Elemental crystals: Fermi velocity and density of states at the Fermi level

The table below lists Fermi velocity and density of states at the Fermi level for 6 elemental crystals, calculated with PBEsol in ABINIT 10.8.3.

| crystal | structure | mean Fermi velocity (×10⁵ m/s) | DOS at the Fermi level (states/eV per atom) |
|---|---|---|---|
| Al | bcc | 16.346 | 0.4 |
| Al | P6/mmm | 13.569 | 0.4 |
| Ru | fcc | 6.804 | 1.1 |
| Mn | fcc | 4.147 | 1.4 |
| Ti | fcc | 3.556 | 1.7 |
| Ni | fcc | 2.901 | 1.7 |

On the whole, the Fermi velocity falls as the density of states at the Fermi level rises: where the density of states at the Fermi level is higher, the Fermi velocity is mostly lower.